Computed minimum optical phonon frequency and Young's modulus in crystals of space group F222

For 20 crystals of space group F222 I calculated the minimum optical phonon frequency and Young's modulus with PET-OMat-S, using UPET 0.3.1. The results are in the table.

```
crystal     min. optical phonon at Γ (cm⁻¹)  Young's modulus (GPa)
ZrVSi4                                  151                 247.33
ZrNbSi4                                 169                 263.74
VSiGe                                   129                 272.10
ScNbSi4                                 174                 219.24
VMoSi2Ge2                               125                 269.07
ZnCdAs4                                  44                  50.63
TiWSi2Ge2                               105                 276.20
HfNbSi4                                 140                 257.91
TiVSi4                                  191                 286.53
NbWSi4                                  166                 291.87
ZrTiSi2Ge2                              110                 198.57
ZnCdP4                                   60                  72.98
ZnCdBi4                                  12                  20.96
Mg2ZnCd2Ni                               35                  56.38
ScVSi4                                  152                 210.50
TiNbGe4                                  98                 205.24
TiVSi2Ge2                               120                 248.67
TiNiSi4                                  71                 106.27
InSn5                                    12                  24.08
TaNbSi4                                 150                 302.45
```

There was a general tendency for a higher Young's modulus to go with a higher minimum optical phonon frequency. This did not hold for TiWSi2Ge2 compared with ScVSi4. With a higher Young's modulus of 276.20 GPa against 210.50 GPa, TiWSi2Ge2 still had a lower minimum optical phonon frequency, 105 cm⁻¹ against 152 cm⁻¹. Another exception was VSiGe. Its Young's modulus of 272.10 GPa was higher than the 219.24 GPa of ScNbSi4, but its minimum optical phonon frequency, 129 cm⁻¹, was lower than the 174 cm⁻¹ of ScNbSi4. Taking only the 14 crystals that contain silicon, I got a mean minimum optical phonon frequency of 140 cm⁻¹. The others gave a mean of 44 cm⁻¹.